This table covers 15 crystals that contain mercury. Their shear modulus and mean nearest-neighbour distance were calculated with PBEsol using the unnamed code.

| crystal | shear modulus (GPa) | mean nearest-neighbour distance (Å) |
|---|---|---|
| Hg3TeSeS (P3m1) | 14 | 2.64 |
| Zn2CdHgSe4 (R3m) | 19 | 2.51 |
| Zn2Hg2TeS3 (P3m1) | 17 | 2.44 |
| Zn3HgSe2S2 (P3m1) | 25 | 2.38 |
| Zn2CdHgSe3S (Pm) | 20 | 2.46 |
| MgHgTe2 (R3m) | 13 | 2.80 |
| Mg3Zn2HgO6 (C2) | 35 | 1.99 |
| CdHg4S5 (I-4m2) | 16 | 2.54 |
| ZnCd2HgSe4 (Cm) | 17 | 2.54 |
| Ga2HgTe4 (I-42m) | 16 | 2.67 |
| ZnHgS2 (P6_3mc) | 22 | 2.38 |
| MgHgS2 (I-42d) | 17 | 2.47 |
| HgF2 (fluorite) | 14 | 2.40 |
| CdHgS2 (Cm) | 17 | 2.53 |
| Zn2HgO3 (R-3m) | 22 | 2.05 |

Of the crystals listed, MgHgTe2 has the largest mean nearest-neighbour distance, 2.80 Å, and Mg3Zn2HgO6 the smallest, 1.99 Å. Crystals with a larger mean nearest-neighbour distance tend to have a lower shear modulus.

Against the trend, ZnCd2HgSe4 combines a larger mean nearest-neighbour distance than HgF2 (2.54 Å versus 2.40 Å) with a higher shear modulus (17 GPa versus 14 GPa). A further exception is Zn2CdHgSe4: its mean nearest-neighbour distance of 2.51 Å is larger than the 2.44 Å of Zn2Hg2TeS3, yet its shear modulus of 19 GPa is higher than that of Zn2Hg2TeS3 (17 GPa).